### Density, volume per atom and minimum direct gap of crystals that contain bismuth

The table lists the density, volume per atom and minimum direct gap of 9 crystals that contain bismuth, calculated with revPBE+D3(BJ) in CP2K.

| crystal | density (g/cm³) | volume per atom (Å³) | minimum direct gap (eV) |
|---|---|---|---|
| BiClO (P4/nmm) | 7.732 | 18.644 | 2.712 |
| BiIO (P4/nmm) | 8.133 | 23.948 | 1.815 |
| NaBiSe2 (R-3m) | 6.294 | 25.717 | 1.265 |
| BiTeCl (P6_3mc) | 6.526 | 31.553 | 1.180 |
| AuBiCl4 (Cmmm) | 5.347 | 28.353 | 0.931 |
| K3Bi (Fm-3m) | 3.481 | 38.913 | 0.533 |
| Bi2Te2S (R3m) | 7.869 | 29.765 | 0.521 |
| Cs2LiBiBr6 (P4/mmm) | 4.379 | 36.448 | 0.380 |
| Rb3Bi (Fm-3m) | 4.189 | 46.125 | 0.341 |

Of all crystals in the table, BiClO has the largest minimum direct gap, at 2.712 eV. Rb3Bi has the smallest, at 0.341 eV. The minimum direct gap and the volume per atom tend to change in opposite directions: crystals with a larger minimum direct gap mostly have a smaller volume per atom. The trend is broken by BiTeCl and AuBiCl4. With 1.180 eV, BiTeCl has a larger minimum direct gap than AuBiCl4 with 0.931 eV, but the volume per atom of BiTeCl (31.553 Å³) is larger than that of AuBiCl4 (28.353 Å³). Averaged over the 3 crystals that contain chlorine, the minimum direct gap is 1.608 eV, compared with 0.809 eV for the remaining crystals.